## Crystals that contain zinc: volume per atom and band gap

All the values in the table below come from calculations, not measurements: PBE in Quantum ESPRESSO 7.5 was used to work out the volume per atom and band gap of 10 crystals that contain zinc.

| crystal | structure | volume per atom (Å³) | band gap (eV) |
|---|---|---|---|
| Zn3Te2Se | I-4m2 | 27.442 | 0.9 |
| ZnSn2Se3 | P-3m1 | 24.814 | 0.0 |
| ZnAu2 | cubic Laves | 19.397 | 0.0 |
| Zn4CBr4 | I4/mmm | 18.783 | 0.0 |
| Ti4ZnCd | Cmmm | 17.371 | 0.0 |
| CaZnO2 | Cmmm | 15.539 | 1.8 |
| Mn3Zn4Cu | Im-3m | 13.555 | 0.0 |
| Mg3ZnCdO5 | Cm | 13.053 | 1.6 |
| ZnCdW2O8 | P2 | 12.324 | 2.9 |
| MgZnO2 | Pmc2_1 | 12.245 | 2.1 |

The volume per atom ranges from 12.245 Å³ for MgZnO2 up to 27.442 Å³ for Zn3Te2Se. There is a tendency here: the larger the band gap, the smaller the volume per atom. It does not hold for every pair.

Compared with Zn4CBr4, Zn3Te2Se has the larger band gap (0.9 eV against 0.0 eV), yet its volume per atom of 27.442 Å³ is larger than the 18.783 Å³ of Zn4CBr4. Among the crystals in the table, 4 contain oxygen. Their mean volume per atom is 13.290 Å³, whereas the mean for the others is 20.227 Å³.